## Density and volume per atom, computed for crystals of space group Pm

Values of density and volume per atom for 7 crystals of space group Pm are given below. They were computed with VASP using PBE. Mean atomic mass is derived from the formula, not from the calculations.

```
crystal       density (g/cm³)  mean atomic mass (u)  volume per atom (Å³)
TiNbV2O8                  4.7                  30.9                 10.84
ScGa3In2N6                5.7                  47.3                 13.67
Ti2SnPb3O9                7.4                  65.3                 14.62
Al2In2SbAsP2              4.2                  67.8                 26.54
Zr5HfN4                   7.9                  69.1                 14.52
Mo4SiGe7                  8.0                  76.7                 15.86
NiPt2RuSi4                9.7                  82.8                 14.22
```

The data show a general tendency for density to increase as mean atomic mass increases. Al2In2SbAsP2 departs from the tendency relative to ScGa3In2N6: mean atomic mass 67.8 u against 47.3 u, density 4.2 g/cm³ against 5.7 g/cm³. Its density is thus lower although its mean atomic mass is higher.

Although Al2In2SbAsP2 has heavier atoms, its volume per atom of 26.54 Å³, compared with 13.67 Å³ for ScGa3In2N6, makes it the less dense of the two. Al2In2SbAsP2 and Zr5HfN4 have nearly the same mean atomic mass (67.8 u and 69.1 u) but clearly different density (4.2 g/cm³ and 7.9 g/cm³).